### Table of crystals that contain antimony with mean nearest-neighbour distance and formation energy

For 13 crystals that contain antimony I ran r2SCAN calculations in the unnamed code. The table gives the resulting mean nearest-neighbour distance and formation energy.

```
crystal               structure  mean nearest-neighbour distance (Å)  formation energy (eV/atom)
LuSbO4                   I4_1/a                                1.962                     -2.5456
CaSbO3         cubic perovskite                                2.240                     -1.9338
Al4SbAs2P                   R3m                                2.454                     -0.5223
RhSb2                    P2_1/c                                2.629                     -0.5022
Al4Ga2Sb3AsP2                P1                                2.452                     -0.4124
AlGa2In3Sb4P2                C2                                2.582                     -0.2732
In3SbP2                   I-4m2                                2.623                     -0.2706
AlIn4Sb3P2                  R3m                                2.628                     -0.2510
Al5InSb6                   P3m1                                2.690                     -0.2462
Ga2In4Sb5P                 P3m1                                2.675                     -0.2198
TaNb2Sb3                     Cm                                2.792                     -0.1489
VSb2                     I4/mcm                                2.826                     -0.0590
Ga5Sb4N                  P4/mmm                                2.532                      0.4041
```

Where the formation energy is higher, the mean nearest-neighbour distance is mostly larger as well. Ga5Sb4N and RhSb2 go against this. Ga5Sb4N has the higher formation energy (0.4041 eV/atom against -0.5022 eV/atom), yet its mean nearest-neighbour distance is smaller: 2.532 Å against 2.629 Å. The mean nearest-neighbour distance is largest for VSb2, with 2.826 Å, and smallest for LuSbO4, with 1.962 Å.